The table below lists the volume per atom and formation energy of 9 crystals of space group Immm that contain silicon, as calculated with PBE in VASP 6.6.1.

```
crystal,volume per atom (Å³),formation energy (eV/atom)
YFe10Si2,12.6,-0.247
TaW3Si8,13.9,-0.350
VW3Si8,13.5,-0.366
NbW3Si8,13.9,-0.373
Ni2RuSi6,13.9,-0.380
PrTbFe2Si4,17.3,-0.473
CoIr2Si6,14.6,-0.482
Tm3FeCo2Si6,15.4,-0.626
Tm9Co5Si8,18.1,-0.727
```

At the upper end of the formation energy values stands YFe10Si2, with −0.247 eV/atom. At the lower end stands Tm9Co5Si8, with −0.727 eV/atom. Taken as a whole, the data suggest that a higher formation energy is usually accompanied by a smaller volume per atom. An exception is TaW3Si8 compared with VW3Si8: its formation energy is higher, −0.350 eV/atom against −0.366 eV/atom, yet its volume per atom, 13.9 Å³, is larger than the 13.5 Å³ of VW3Si8. The 3 crystals that contain cobalt have a mean formation energy of −0.612 eV/atom, against −0.365 eV/atom for the remaining entries. The series VW3Si8 −0.366 eV/atom, NbW3Si8 −0.373 eV/atom, TaW3Si8 −0.350 eV/atom differs only in one element, taken from successive rows of the same group, but the formation energy shows no monotonic trend along it.